This table covers 11 crystals of four elements. For each of them it gives the elastic constant C11, mean nearest-neighbour distance and minimum optical phonon frequency. The values come from MACE-MPA-0 calculations run in MACE 0.3.16.

<table>
<tr><th>crystal</th><th>structure</th><th>C11 (GPa)</th><th>mean nearest-neighbour distance (Å)</th><th>min. optical phonon at Γ (cm⁻¹)</th></tr>
<tr><td>AlCuSn2O6</td><td>R3</td><td>295</td><td>1.9959</td><td>63.6</td></tr>
<tr><td>LiGaAgPt</td><td>F-43m</td><td>100</td><td>2.7219</td><td>113.8</td></tr>
<tr><td>LaTi2AuO6</td><td>P4/mmm</td><td>320</td><td>2.1091</td><td>29.0</td></tr>
<tr><td>NiAuPd2Ge2</td><td>P-6m2</td><td>173</td><td>2.5754</td><td>−74.5</td></tr>
<tr><td>Al2Ga6As7N</td><td>P3m1</td><td>108</td><td>2.3746</td><td>29.6</td></tr>
<tr><td>YTaSi2O8</td><td>I-4</td><td>378</td><td>1.7515</td><td>154.7</td></tr>
<tr><td>InAuPtSn</td><td>F-43m</td><td>98</td><td>2.9752</td><td>27.5</td></tr>
<tr><td>TaV2CN2</td><td>P3m1</td><td>459</td><td>2.1103</td><td>105.3</td></tr>
<tr><td>Al5GaAg6O12</td><td>P-31m</td><td>262</td><td>1.9966</td><td>60.8</td></tr>
<tr><td>Hg6TeSe3S2</td><td>P3m1</td><td>58</td><td>2.6800</td><td>15.3</td></tr>
<tr><td>AgAuPdBi</td><td>R-3m</td><td>111</td><td>2.9394</td><td>28.0</td></tr>
</table>

TaV2CN2 has the highest elastic constant C11 of the table, 459 GPa. Hg6TeSe3S2 has the lowest, 58 GPa. The elastic constant C11 and the mean nearest-neighbour distance tend to move in opposite directions. This holds for most entries. TaV2CN2 does not fit this pattern when set beside AlCuSn2O6. Its elastic constant C11 is higher, 459 GPa against 295 GPa. Its mean nearest-neighbour distance is larger, 2.1103 Å against 1.9959 Å. Taken together, the 4 crystals that contain oxygen average 314 GPa in elastic constant C11. The remaining crystals average 158 GPa. Negative entries in the phonon table stand for imaginary frequencies. An imaginary frequency means that the structure is not stable in this form.